## Crystals that contain boron: minimum direct gap, volume per atom, formation energy and density

This entry collects calculated values of the minimum direct gap, volume per atom, formation energy and density for 11 crystals that contain boron. All calculations were carried out in the unnamed plane-wave code at the PBEsol level.

| crystal | minimum direct gap (eV) | volume per atom (Å³) | formation energy (eV/atom) | density (g/cm³) |
|---|---|---|---|---|
| LiGeBO4 (I-4) | 4.970 | 10.0 | -2.1648 | 3.654 |
| Sr2MgB2Se6 (C2/m) | 1.120 | 23.8 | -0.9322 | 4.411 |
| Al2GaB2N5 (R3m) | 3.515 | 8.8 | -0.8853 | 4.050 |
| Al2GaB3N6 (P3m1) | 3.580 | 8.3 | -0.8743 | 3.999 |
| Al2InBN4 (Cm) | 1.789 | 10.3 | -0.7409 | 4.734 |
| AlGa4BN6 (P3m1) | 2.428 | 10.3 | -0.6615 | 5.367 |
| Al3BAsP3 (Pmm2) | 0.648 | 18.6 | -0.3010 | 2.900 |
| Ga2BSbAs2 (P3m1) | 0.704 | 21.0 | -0.0462 | 5.550 |
| AlInBAs3 (Imm2) | 0.176 | 21.0 | 0.0123 | 4.964 |
| B3SbAsP (Cm) | 0.977 | 14.1 | 0.0161 | 5.105 |
| B2SbAs (Pmm2) | 0.575 | 15.6 | 0.2195 | 5.801 |

The highest density in the table belongs to B2SbAs (5.801 g/cm³), the lowest to Al3BAsP3 (2.900 g/cm³). Taken as a whole, the data suggest that a higher density is usually accompanied by a higher formation energy. Sr2MgB2Se6 and Al3BAsP3 illustrate that the relation is not strict: Sr2MgB2Se6 has the higher density of the two (4.411 g/cm³ against 2.900 g/cm³), yet the lower formation energy (-0.9322 eV/atom against -0.3010 eV/atom). The same departure is seen for AlGa4BN6 relative to AlInBAs3: with 5.367 g/cm³ against 4.964 g/cm³, AlGa4BN6 has the higher density, and yet its formation energy (-0.6615 eV/atom) is lower than that of AlInBAs3 (0.0123 eV/atom). The 3 crystals that contain antimony have a mean density of 5.485 g/cm³, against 4.260 g/cm³ for the remaining entries.